For 8 point defects in crystals that contain sulfur, maximum gap near the Fermi level and maximum atomic spin moment as calculated with r2SCAN+D3(BJ) using the unnamed code.

\begin{tabular}{lrrrr}
\hline
crystal & crystal structure & defect & max. gap near the Fermi level (eV) & max. spin moment of an atom (μB) \\
\hline
GeS2 & P4\_2/nmc & V-doped, cell of 24 atoms & 0.82 & 0.953 \\
In2SeS & P6\_3mc & N-doped, cell of 32 atoms & 0.47 & 0.509 \\
BiS2 & C2/m & I-doped, cell of 36 atoms & 0.72 & 0.509 \\
Sb2S3 & Pnma & As-doped, cell of 40 atoms & 1.42 & 0.453 \\
CdS & wurtzite & Cu-doped, cell of 36 atoms & 1.33 & 0.368 \\
SnS2 & Fd-3m & Ir-doped, cell of 24 atoms & 1.16 & 0.351 \\
Pt2Sn3S10 & C2/m & As-doped, cell of 45 atoms & 0.88 & 0.328 \\
SiS2 & P2\_1/c & B-doped, cell of 36 atoms & 3.06 & 0.159 \\
\hline
\end{tabular}

Of all entries, B-doped SiS2 has the largest maximum gap near the Fermi level and N-doped In2SeS the smallest maximum gap near the Fermi level, with 3.06 eV and 0.47 eV. Where maximum gap near the Fermi level is larger, maximum atomic spin moment is mostly smaller. An exception is As-doped Sb2S3: its maximum gap near the Fermi level is larger than that of As-doped Pt2Sn3S10 (1.42 eV against 0.88 eV), yet its maximum atomic spin moment is larger (0.453 μB against 0.328 μB).